I computed the density of states near the Fermi level and work function of 8 films with (100) faces at the LDA level with SIESTA 5.4.2, and the table below summarizes the values. The structures used here are those obtained from an earlier relaxation with PBE.

```
crystal,crystal structure,film,DOS within 0.2 eV of the Fermi level (states/eV per atom),work function (eV)
Ti2N(100),rutile,9.9 Å,1.079,2.7
MgW(100),Cmmm,8.4 Å,0.829,3.2
ScZr3Si4(100),Imm2,5.7 Å,0.757,3.7
Fe2Co5(100),C2/m,11.8 Å,1.214,4.1
InAg(100),–,"7 Å, In at the surface",0.422,4.3
Ga5Mo2(100),P4/mbm,4.6 Å,0.472,4.4
Cu3Sn(100),Pmmn,8.7 Å,0.339,4.7
VO2(100),rutile,6.9 Å,0.491,6.0
```

The density of states near the Fermi level ranges from 0.339 states/eV per atom for Cu3Sn(100) to 1.214 states/eV per atom for Fe2Co5(100). Crystals with a higher density of states near the Fermi level tend to have a smaller work function, although the trend is not without exceptions. This does not hold for Fe2Co5(100) and MgW(100). Although the density of states near the Fermi level of Fe2Co5(100) is higher (1.214 states/eV per atom compared with 0.829 states/eV per atom), its work function of 4.1 eV is larger than the 3.2 eV of MgW(100).